**Table of density and volume per atom for crystals of two elements**

For this report I calculated the density and volume per atom of 10 crystals of two elements with PW91, using GPAW 26.7.0, and the results are collected in the table. The mean atomic mass follows from the formula of each crystal and was not obtained from the calculations.

| crystal | structure | density (g/cm³) | volume per atom (Å³) | mean atomic mass (u) |
|---|---|---|---|---|
| LuTe | NiAs type | 9.11 | 27.6 | 151 |
| CaAg | CsCl type | 4.81 | 25.5 | 74 |
| GaTe | CsCl type | 6.51 | 25.2 | 99 |
| SnS | rock salt | 5.05 | 24.8 | 75 |
| LiBi | P4/mmm | 7.42 | 24.1 | 108 |
| FeTe2 | Pnnm | 8.08 | 21.3 | 104 |
| LiZn | Cmmm | 4.08 | 14.7 | 36 |
| NaH | rock salt | 1.42 | 14.1 | 12 |
| VIr | P4/mmm | 14.50 | 13.9 | 122 |
| NiCu | P4/mmm | 8.92 | 11.4 | 61 |

Of all the crystals in the table, VIr has the highest density (14.50 g/cm³) and NaH the lowest (1.42 g/cm³). There is a rough trend in the table. The crystals with a higher mean atomic mass usually also have a higher density. For GaTe and NiCu, the relation is reversed. The mean atomic mass of GaTe is higher (99 u against 61 u), but its density is lower (6.51 g/cm³ against 8.92 g/cm³). At first it seemed odd to me that GaTe is less dense than NiCu while having heavier atoms. The explanation is that the volume per atom is 25.2 Å³ in GaTe against 11.4 Å³ in NiCu, and density is mean atomic mass divided by volume per atom.